# Degree of spin polarisation near the Fermi level, density of states near the Fermi level and maximum atomic spin moment for a set of crystals of space group I4/mmm

This file holds degree of spin polarisation near the Fermi level, density of states near the Fermi level and maximum atomic spin moment for 11 crystals of space group I4/mmm. The values come from PBE calculations run in SIESTA. Before these calculations, all structures had been relaxed with PBEsol. Unlike the other values, the mean atomic mass does not come from the calculations. It is fixed by the formula.

| crystal | degree of spin polarisation (%) | DOS within 0.2 eV of the Fermi level (states/eV per atom) | mean atomic mass (u) | max. spin moment of an atom (μB) |
|---|---|---|---|---|
| Co2W | 38.4 | 1.2 | 100.6 | 1.13 |
| TlCo2Se2 | 25.4 | 0.7 | 96.0 | 0.79 |
| Co4Ir | 31.9 | 1.3 | 85.6 | 1.66 |
| Co3Pd2 | 70.1 | 1.0 | 77.9 | 1.91 |
| Fe2Pd | 61.1 | 0.8 | 72.7 | 2.76 |
| Mn3Sn | 68.7 | 0.6 | 70.9 | 3.03 |
| MnGaNi2 | 9.7 | 0.4 | 60.5 | 3.16 |
| La2CoO4 | 63.1 | 0.4 | 57.2 | 1.53 |
| HfCr2N3 | 26.8 | 0.3 | 54.1 | 2.61 |
| Sr2RhO4 | 29.8 | 0.5 | 48.9 | 0.53 |
| Fe2CoO3 | 98.2 | 0.7 | 36.4 | 3.68 |

In most cases, the mean atomic mass is higher where the density of states near the Fermi level is higher. This is a tendency, not a rule. Fe2CoO3 is an exception. Its density of states near the Fermi level is higher than that of MnGaNi2 (0.7 states/eV per atom against 0.4 states/eV per atom). Yet its mean atomic mass is lower: 36.4 u against 60.5 u.

Likewise, Co3Pd2 has a higher density of states near the Fermi level than TlCo2Se2, 1.0 states/eV per atom against 0.7 states/eV per atom, but a lower mean atomic mass, 77.9 u against 96.0 u. For the 6 crystals that contain cobalt, the density of states near the Fermi level averages 0.9 states/eV per atom. For the remaining crystals it averages 0.5 states/eV per atom.